The table below lists the distance to the site's neighbours and change in volume per atom of 12 point defects in crystals that contain silicon, all calculated with PET-OMat-S in UPET.

<table>
<tr><th>crystal</th><th>crystal structure</th><th>defect</th><th>mean distance to neighbours (Å)</th><th>change in volume (%)</th></tr>
<tr><td>Si6Ge7Sn</td><td>C2</td><td>16.7% B</td><td>2.1356</td><td>-5.91</td></tr>
<tr><td>TaSi2C3</td><td>P3m1</td><td>Al-doped, cell of 24 atoms</td><td>2.0256</td><td>-1.35</td></tr>
<tr><td>ZrTiSi4</td><td>F222</td><td>Ta-doped, cell of 36 atoms</td><td>2.7211</td><td>-1.28</td></tr>
<tr><td>HfNbSiGeO8</td><td>I-4m2</td><td>12.5% N</td><td>1.7140</td><td>-0.85</td></tr>
<tr><td>Si3Ge5</td><td>P3m1</td><td>As-doped, cell of 72 atoms</td><td>2.4997</td><td>0.06</td></tr>
<tr><td>SiO2</td><td>rutile</td><td>6.25% N</td><td>1.8241</td><td>0.75</td></tr>
<tr><td>Si7Ge</td><td>R3m</td><td>Sb-doped, cell of 32 atoms</td><td>2.5702</td><td>1.37</td></tr>
<tr><td>TaSi2</td><td>P6_422</td><td>Zr-doped, cell of 27 atoms</td><td>2.7551</td><td>1.37</td></tr>
<tr><td>Co3NiSi8</td><td>Pm-3m</td><td>Cu-doped, cell of 24 atoms</td><td>2.3957</td><td>1.45</td></tr>
<tr><td>NiSi</td><td>P2_13</td><td>6.25% Al</td><td>2.5443</td><td>2.35</td></tr>
<tr><td>SiGeO4</td><td>Cc</td><td>25% Al</td><td>1.7489</td><td>4.21</td></tr>
<tr><td>NbSi3C4</td><td>P3m1</td><td>25% N</td><td>2.1357</td><td>4.85</td></tr>
</table>

Of all the crystals in the table, NbSi3C4 with 25% N has the largest change in volume per atom (4.85 %) and Si6Ge7Sn with 16.7% B the smallest (-5.91 %). Comparing the distance to the site's neighbours with the change in volume per atom does not show a clear pattern for these crystals. The distance to the site's neighbours is almost the same for Si6Ge7Sn with 16.7% B (2.1356 Å) and NbSi3C4 with 25% N (2.1357 Å), while the change in volume per atom differs clearly: -5.91 % against 4.85 %.